Mean nearest-neighbour distance and surface energy calculated for films that contain selenium

The table lists the mean nearest-neighbour distance and surface energy of 10 films that contain selenium, as calculated with PET-OMat-S in UPET 0.3.1.

```
crystal          crystal structure    film  mean nearest-neighbour distance (Å)  surface energy (J/m²)
Pb2SeS(100)                 P4/nmm   4.2 Å                               2.7959                   0.17
CdHgSeS(11-20)                P3m1   8.5 Å                               2.5639                   0.17
CdSe(10-10)               wurtzite  11.4 Å                               2.6343                   0.23
MnNiTeSe(11-20)               P3m1   7.8 Å                               2.4281                   0.24
Li2Se(111)            antifluorite  10.3 Å                               2.5657                   0.28
ZnSe(110)              zinc blende   8.0 Å                               2.4310                   0.30
Pb2TeSe(001)                  C2/m   7.3 Å                               2.9795                   0.33
Pb6SeS5(100)                  C2/m  19.2 Å                               2.8304                   0.34
Pb4TeSeS2(100)                C2/m  21.1 Å                               2.9030                   0.39
MnCuSe2(11-20)                R-3m   7.4 Å                               2.3791                   0.42
```

Within this set of crystals, the mean nearest-neighbour distance shows no evident dependence on the surface energy.